We calculated the elastic constant C33, elastic constant C11, formation energy and elastic constant C12 of 14 crystals of space group P6/mmm with PET-OMat-S in UPET, and the results are listed below.

```json
[
  {"crystal": "NaIn2", "C33 (GPa)": 28, "C11 (GPa)": 41, "formation energy (eV/atom)": -0.14, "C12 (GPa)": 18.0},
  {"crystal": "LaYGe4", "C33 (GPa)": 89, "C11 (GPa)": 74, "formation energy (eV/atom)": -0.58, "C12 (GPa)": 88.5},
  {"crystal": "LaTiAl4", "C33 (GPa)": 99, "C11 (GPa)": 143, "formation energy (eV/atom)": -0.35, "C12 (GPa)": 51.4},
  {"crystal": "Cd2Bi", "C33 (GPa)": 119, "C11 (GPa)": 79, "formation energy (eV/atom)": 0.11, "C12 (GPa)": 71.3},
  {"crystal": "CaHfAu10", "C33 (GPa)": 158, "C11 (GPa)": 148, "formation energy (eV/atom)": -0.17, "C12 (GPa)": 111.0},
  {"crystal": "LaFe5", "C33 (GPa)": 167, "C11 (GPa)": 134, "formation energy (eV/atom)": 0.06, "C12 (GPa)": 56.8},
  {"crystal": "LaNi3Pb2", "C33 (GPa)": 173, "C11 (GPa)": 117, "formation energy (eV/atom)": -0.02, "C12 (GPa)": 58.3},
  {"crystal": "LiAu2", "C33 (GPa)": 189, "C11 (GPa)": 107, "formation energy (eV/atom)": -0.35, "C12 (GPa)": 113.0},
  {"crystal": "Hf4Sn3", "C33 (GPa)": 209, "C11 (GPa)": 156, "formation energy (eV/atom)": -0.07, "C12 (GPa)": 86.2},
  {"crystal": "ZrAg3B2", "C33 (GPa)": 213, "C11 (GPa)": 183, "formation energy (eV/atom)": 0.56, "C12 (GPa)": 116.5},
  {"crystal": "LaYGa4Rh6", "C33 (GPa)": 282, "C11 (GPa)": 225, "formation energy (eV/atom)": -0.78, "C12 (GPa)": 78.8},
  {"crystal": "SmNi2Si3", "C33 (GPa)": 297, "C11 (GPa)": 218, "formation energy (eV/atom)": -0.61, "C12 (GPa)": 101.6},
  {"crystal": "Ce2Pt3Ru3B4", "C33 (GPa)": 302, "C11 (GPa)": 296, "formation energy (eV/atom)": -0.52, "C12 (GPa)": 145.8},
  {"crystal": "PrRh3C2", "C33 (GPa)": 327, "C11 (GPa)": 332, "formation energy (eV/atom)": -0.01, "C12 (GPa)": 128.2}
]
```

The formation energy ranges from −0.78 eV/atom for LaYGa4Rh6 up to 0.56 eV/atom for ZrAg3B2. We looked for a connection between the formation energy and the elastic constant C11 in these data, but there is no clear one.